# Fluorine-doped crystals, change in volume per atom and distance to the site's neighbours from calculation

The table lists the change in volume per atom and distance to the site's neighbours of 14 fluorine-doped crystals, calculated with PBEsol in VASP.

```
crystal     crystal structure                     defect  change in volume (%)  mean distance to neighbours (Å)
GaInO3                    R32  F-doped, cell of 40 atoms                  1.73                            2.143
Ag2O                    Pn-3m  F-doped, cell of 24 atoms                  3.12                            2.198
LiTaO3                   Cmcm  F-doped, cell of 30 atoms                  0.20                            2.061
LaNbO4                   C2/c  F-doped, cell of 24 atoms                 −0.05                            2.144
Sr2NiWO6                 I4/m  F-doped, cell of 30 atoms                  1.58                            2.188
SrLi2Nb2O7               Cmcm  F-doped, cell of 24 atoms                  0.75                            2.143
Ti2CO                    R-3m  F-doped, cell of 28 atoms                  1.32                            2.304
ZrN                 rock salt  F-doped, cell of 32 atoms                  1.17                            2.462
Zr2HfN3                 P-3m1  F-doped, cell of 24 atoms                  1.29                            2.416
WO3                 ReO3 type  F-doped, cell of 32 atoms                  0.33                            1.999
ScAlIn2O6               P-6m2  F-doped, cell of 30 atoms                  1.71                            1.907
Ti4CN3                  Pm-3m  F-doped, cell of 32 atoms                  1.03                            2.275
Zr3HfO8                  Pmm2  F-doped, cell of 24 atoms                  1.77                            2.213
CaPd3O4                 Pm-3n  F-doped, cell of 32 atoms                  1.36                            2.117
```

Change in volume per atom and distance to the site's neighbours show no systematic correlation here. The distance to the site's neighbours averages 2.384 Å over the 3 entries that contain nitrogen and 2.129 Å over all other entries.